**Effective hole mass, layer spacing, band gap and mean nearest-neighbour distance of sheets that contain selenium: calculated values**

The effective hole mass, layer spacing, band gap and mean nearest-neighbour distance of 8 sheets that contain selenium are given below. These values come from calculations with r2SCAN+D3(BJ) in the unnamed plane-wave code.

```json
[
  {"crystal": "Hg3AsSe3SI", "form": "2 layers", "hole mass (mₑ)": 0.506, "layer spacing (Å)": 5.08, "band gap (eV)": 1.540, "mean nearest-neighbour distance (Å)": 2.508},
  {"crystal": "ZrHf2Se4S2", "form": "2 layers", "hole mass (mₑ)": 0.226, "layer spacing (Å)": 6.14, "band gap (eV)": 0.998, "mean nearest-neighbour distance (Å)": 2.599},
  {"crystal": "Zr2HfSe6", "form": "3 layers", "hole mass (mₑ)": 0.204, "layer spacing (Å)": 6.17, "band gap (eV)": 0.767, "mean nearest-neighbour distance (Å)": 2.673},
  {"crystal": "Sn4Se7S", "form": "2 layers", "hole mass (mₑ)": 0.350, "layer spacing (Å)": 6.23, "band gap (eV)": 1.062, "mean nearest-neighbour distance (Å)": 2.674},
  {"crystal": "Ga2TeSe", "form": "4 layers", "hole mass (mₑ)": 2.314, "layer spacing (Å)": 8.28, "band gap (eV)": 0.691, "mean nearest-neighbour distance (Å)": 2.496},
  {"crystal": "Th2SeS5", "form": "2 layers", "hole mass (mₑ)": 0.803, "layer spacing (Å)": 9.30, "band gap (eV)": 1.877, "mean nearest-neighbour distance (Å)": 2.507},
  {"crystal": "Sb4Se3S3", "form": "3 layers", "hole mass (mₑ)": 1.192, "layer spacing (Å)": 9.72, "band gap (eV)": 0.495, "mean nearest-neighbour distance (Å)": 2.667},
  {"crystal": "Bi2Sb2Te5Se", "form": "3 layers", "hole mass (mₑ)": 0.839, "layer spacing (Å)": 10.37, "band gap (eV)": 0.557, "mean nearest-neighbour distance (Å)": 3.025}
]
```

Next we compare the effective hole mass with the layer spacing. Crystals with a larger effective hole mass mostly have a larger layer spacing as well. Hg3AsSe3SI and Zr2HfSe6 run against this tendency. Although Hg3AsSe3SI has the larger effective hole mass (0.506 mₑ, compared with 0.204 mₑ for Zr2HfSe6), its layer spacing of 5.08 Å is smaller than the 6.17 Å of Zr2HfSe6. Look at the column for the effective hole mass. Its largest entry, 2.314 mₑ, is that of Ga2TeSe. Its smallest entry, 0.204 mₑ, is that of Zr2HfSe6.